Here are 7 point defects in crystals that contain cobalt. Their distance to the site's neighbours, density of states near the Fermi level, change in volume per atom and substitution energy were calculated with PBE in VASP.

| crystal | crystal structure | defect | mean distance to neighbours (Å) | DOS within 0.4 eV of the Fermi level (states/eV per atom) | change in volume (%) | substitution energy (eV) |
|---|---|---|---|---|---|---|
| V3Co | Pm-3n | Mn-doped, cell of 32 atoms | 2.590 | 0.99 | 0.144 | 0.10 |
| Co | fcc | C-doped, cell of 27 atoms | 2.563 | 1.12 | 0.481 | 2.07 |
| TaCo2Ir | P4/mmm | Au-doped, cell of 32 atoms | 2.684 | 0.87 | 0.551 | 1.06 |
| CoNi3Si4 | R3 | Ge-doped, cell of 32 atoms | 2.613 | 0.36 | 0.931 | 0.75 |
| CoP3 | Im-3 | Cu-doped, cell of 32 atoms | 2.337 | 0.21 | 1.596 | 2.77 |
| VCo2Si6 | P-3m1 | Sn-doped, cell of 36 atoms | 2.700 | 0.49 | 1.919 | 1.08 |
| CoNiSi4 | P4/mmm | Ga-doped, cell of 24 atoms | 2.516 | 0.30 | 5.200 | 3.77 |

At 1.12 states/eV per atom, the density of states near the Fermi level of C-doped Co is the highest here. The density of states near the Fermi level of Cu-doped CoP3, 0.21 states/eV per atom, is the lowest. The change in volume per atom and the density of states near the Fermi level tend to move in opposite directions: larger change in volume per atom, lower density of states near the Fermi level. C-doped Co breaks the pattern relative to Mn-doped V3Co, with a larger change in volume per atom (0.481 % vs 0.144 %) but a higher density of states near the Fermi level (1.12 states/eV per atom vs 0.99 states/eV per atom). The 3 crystals that contain silicon have a mean density of states near the Fermi level of 0.38 states/eV per atom, the others 0.80 states/eV per atom.

These are neutral defects. Atoms added or removed are taken from or put into the pure elements.